**Molybdenum-doped crystals that contain oxygen: change in volume per atom, distance to the site's neighbours and gap between filled and empty levels**

The table lists the change in volume per atom, distance to the site's neighbours and gap between filled and empty levels of 20 molybdenum-doped crystals that contain oxygen, as calculated with PBEsol in VASP 6.6.1.

| crystal | crystal structure | defect | change in volume (%) | mean distance to neighbours (Å) | gap between filled and empty levels (eV) |
|---|---|---|---|---|---|
| TaVO5 | Pnma | Mo-doped, cell of 28 atoms | −1.151 | 1.920 | 0.00 |
| AlInO3 | R32 | Mo-doped, cell of 40 atoms | −0.632 | 2.118 | 0.12 |
| LiNbO3 | R3c | Mo-doped, cell of 40 atoms | −0.424 | 1.955 | 0.00 |
| LaAlO3 | R-3c | Mo-doped, cell of 40 atoms | 2.735 | 2.039 | 1.02 |
| Li2TaNbO6 | R3 | Mo-doped, cell of 40 atoms | −0.386 | 1.957 | 0.00 |
| LiTaO3 | Cmcm | Mo-doped, cell of 30 atoms | −0.280 | 1.922 | 1.00 |
| YScTa2O8 | P2 | Mo-doped, cell of 24 atoms | −2.248 | 1.985 | 0.22 |
| CsReO4 | I4_1/amd | Mo-doped, cell of 24 atoms | 0.186 | 1.773 | 0.00 |
| Li2NbAsO6 | R3 | Mo-doped, cell of 40 atoms | 0.384 | 1.956 | 0.22 |
| KNaTaNbO6 | F-43m | Mo-doped, cell of 40 atoms | −0.705 | 1.940 | 0.00 |
| Al3GaO6 | R3 | Mo-doped, cell of 40 atoms | 2.550 | 2.070 | 1.38 |
| Na2WSnO6 | R-3 | Mo-doped, cell of 40 atoms | −0.127 | 1.909 | 2.53 |
| NbVO5 | Pnma | Mo-doped, cell of 28 atoms | 1.834 | 1.761 | 0.00 |
| MnWO4 | P2/c | Mo-doped, cell of 24 atoms | −0.751 | 1.958 | 0.22 |
| Li2IrReO6 | R3 | Mo-doped, cell of 40 atoms | 0.161 | 1.917 | 0.00 |
| HfWO5 | Pmma | Mo-doped, cell of 28 atoms | −0.278 | 1.899 | 0.02 |
| MgZnW2O8 | P2 | Mo-doped, cell of 24 atoms | −0.289 | 1.943 | 2.77 |
| LaTaO4 | Cmc2_1 | Mo-doped, cell of 24 atoms | −0.824 | 1.958 | 0.05 |
| Li2NbBiO6 | R3 | Mo-doped, cell of 40 atoms | −0.794 | 1.944 | 0.00 |
| K2WO4 | C2/m | Mo-doped, cell of 28 atoms | −0.338 | 1.774 | 4.48 |

With 2.735 %, the change in volume per atom of Mo-doped LaAlO3 is the largest in the table. That of Mo-doped YScTa2O8, −2.248 %, is the smallest. Within this set, the gap between filled and empty levels gives no clear indication of the change in volume per atom. Averaged over the 3 crystals that contain aluminium, the change in volume per atom is 1.551 %, compared with −0.355 % for the rest of the table.